Values of estimated Vickers hardness and elastic constant C11 are given for 10 crystals of space group P3m1. They were obtained from PET-MAD-S 1.6 calculations run in UPET 0.3.1. The mean atomic mass is fixed by the formula and does not depend on the calculations.

```
crystal     estimated Vickers hardness (GPa)  C11 (GPa)  mean atomic mass (u)
AlGaBN3                                 15.3      342.0                    25
Al3P2N                                   8.2      157.3                    26
Al5GaP2N4                               11.3      233.2                    27
Si11Ge                                   8.3      164.6                    32
GaBAsP                                  10.3      175.7                    47
AlGa2As2P                                6.4      133.9                    58
AlGaSbP                                  5.1      102.2                    62
GaIn5SbAs5                               3.9       88.5                    95
In2SbP                                   3.5       82.8                    96
Ga3In2BSb6                               4.0       83.1                    98
```

No crystal in the table exceeds AlGaBN3 in elastic constant C11 (342.0 GPa), and none falls below In2SbP (82.8 GPa). A higher estimated Vickers hardness mostly goes with a higher elastic constant C11 in these crystals.

A deviation: Ga3In2BSb6 has estimated Vickers hardness 4.0 GPa and elastic constant C11 83.1 GPa, while GaIn5SbAs5 has estimated Vickers hardness 3.9 GPa and elastic constant C11 88.5 GPa. Although the estimated Vickers hardness of Ga3In2BSb6 is higher, its elastic constant C11 is lower. For the 3 members that contain nitrogen, the mean elastic constant C11 is 244.2 GPa. For all other members it is 118.7 GPa.